Calculated electron affinity, ionisation energy and minimum direct gap of films that contain magnesium

The table lists the electron affinity, ionisation energy and minimum direct gap of 7 films that contain magnesium, which we calculate with HSE06+D3(BJ) in VASP. A relaxation with PBE precedes these calculations and fixes the structures.

\begin{tabular}{lrrrrr}
\hline
crystal & crystal structure & film & electron affinity (eV) & ionisation energy (eV) & minimum direct gap (eV) \\
\hline
MgO(001) & rock salt & 17.0 Å & 1.419 & 6.381 & 5.0 \\
CaMgH4(100) & P2\_1/m & 11.5 Å & 2.808 & 6.469 & 4.1 \\
MgZnO2(11-20) & P3m1 & 4.9 Å & 3.026 & 6.784 & 3.8 \\
Mg3ZnO4(010) & C2/m & 7.6 Å & 2.908 & 5.648 & 2.7 \\
MgPbO2(100) & P4/nmm & 9.6 Å & 3.340 & 5.686 & 2.3 \\
BaMg2Sb2(10-11) & P-3m1 & 14.9 Å & 3.624 & 4.960 & 1.4 \\
Na2MgPb(10-10) & P6\_3/mmc & 4.5 Å & 2.417 & 2.895 & 0.5 \\
\hline
\end{tabular}

Sorting by minimum direct gap, we find that the ionisation energy mostly rises along with it. MgO(001) departs from this tendency. Its minimum direct gap is larger than that of MgZnO2(11-20) (5.0 eV against 3.8 eV), but its ionisation energy is lower (6.381 eV against 6.784 eV).